### Films that contain arsenic: calculated ionisation energy and minimum direct gap

Using SIESTA with LDA, I calculated the ionisation energy and minimum direct gap of 10 films that contain arsenic, as listed below. The geometries came from an earlier relaxation with r2SCAN.

```
crystal	crystal structure	film	ionisation energy (eV)	minimum direct gap (eV)
GaIn2AsP2(010)	Cc	6.2 Å	5.3	0.841
CuSiAsS(11-20)	R3m	7.5 Å	5.5	0.805
AlGaSbAs(11-20)	P3m1	4.2 Å	5.4	1.683
BaCd2As2(10-11)	P-3m1	6.9 Å	4.3	0.709
In2SbAs(11-20)	P3m1	8.9 Å	5.0	0.947
KNa2AsO4(100)	I-42m	14.3 Å	6.2	3.104
AlGa2SbAs2(11-20)	P3m1	10.3 Å	5.0	0.986
GaAlAs2(11-20)	R3m	6.0 Å	5.3	0.466
CuAsS(010)	Pnma	5.6 Å	5.1	0.938
In2AsP(11-20)	R3m	6.3 Å	5.2	0.835
```

KNa2AsO4(100) had the largest minimum direct gap in the table (3.104 eV), and GaAlAs2(11-20) had the smallest minimum direct gap (0.466 eV). The ionisation energy did not follow the minimum direct gap in any clear way here.